## Worked example: Sommerfeld coefficient and maximum lasting d-shell moment for crystals that contain vanadium

Below are 11 crystals that contain vanadium. Their Sommerfeld coefficient and maximum lasting d-shell moment were computed at the PBEsol+DMFT level with w2dynamics 1.1.5 on the bands of Quantum ESPRESSO 7.5. The crystal structures were relaxed beforehand with r2SCAN. The calculations assume a paramagnet at 600 K.

```
crystal,structure,Sommerfeld coefficient γ (mJ/(K²·mol of atoms)),max. lasting moment of a d shell (μB)
V3W,Fm-3m,4.070,0.40
VW3,Fm-3m,1.118,0.06
Ta3VC4,Pm-3m,1.212,0.30
V3W5,Im-3m,1.304,0.07
V7Pt,Im-3m,2.291,0.22
VAu,P4/nmm,8.068,0.75
Ti2VSi4Ge2,C222,0.928,0.13
V2In,I4/mmm,2.277,0.29
V7Rh,Im-3m,3.871,0.26
Ta2VC3,P-3m1,1.139,0.21
HfV3N4,Pm-3m,4.132,0.89
```

Of all the crystals, HfV3N4 has the largest maximum lasting d-shell moment, with 0.89 μB. At the other end stands VW3, with 0.06 μB. The maximum lasting d-shell moment and the Sommerfeld coefficient go roughly hand in hand here. A larger maximum lasting d-shell moment generally comes with a larger Sommerfeld coefficient. An example against the trend is Ta3VC4 compared with V7Pt. With 0.30 μB against 0.22 μB, Ta3VC4 has the larger maximum lasting d-shell moment. Its Sommerfeld coefficient, however, is smaller: 1.212 mJ/(K²·mol of atoms) against 2.291 mJ/(K²·mol of atoms).